### Point defects in crystals that contain oxygen: substitution energy and distance to the site's neighbours

MACE calculations at the MACE-MPA-0+D3(BJ) level provide the substitution energy and distance to the site's neighbours listed here for 9 point defects in crystals that contain oxygen.

```
crystal    crystal structure                      defect  substitution energy (eV)  mean distance to neighbours (Å)
Na3SbO3                I-43m   N-doped, cell of 28 atoms                     4.943                           1.9637
AlGaO3                  C2/m  Pb-doped, cell of 30 atoms                     6.738                           2.2247
MgSe2O5                 Pbcn   S-doped, cell of 32 atoms                    -1.011                           1.5715
ZnGeO3                   R-3  Si-doped, cell of 40 atoms                    -2.798                           1.8189
NaLiNb2O6                 R3  Pb-doped, cell of 40 atoms                     2.070                           2.5278
MgGa2O4               spinel  Bi-doped, cell of 28 atoms                     5.210                           2.1941
Ca3SnO                 Pm-3m  As-doped, cell of 40 atoms                    -0.269                           3.3990
Sr3Ti2O7              I4/mmm  La-doped, cell of 24 atoms                    -1.213                           2.7363
TaAlO4                I4_1md  Si-doped, cell of 36 atoms                     1.268                           1.8374
```

No clear relation between distance to the site's neighbours and substitution energy can be seen in this table. Distance to the site's neighbours ranges from 1.5715 Å for S-doped MgSe2O5 to 3.3990 Å for As-doped Ca3SnO. With almost equal distance to the site's neighbours (1.8189 Å for Si-doped ZnGeO3, 1.8374 Å for Si-doped TaAlO4), the two still differ clearly in substitution energy: -2.798 eV and 1.268 eV.

All defects are taken as neutral, with energies referred to atoms exchanged with the pure elements.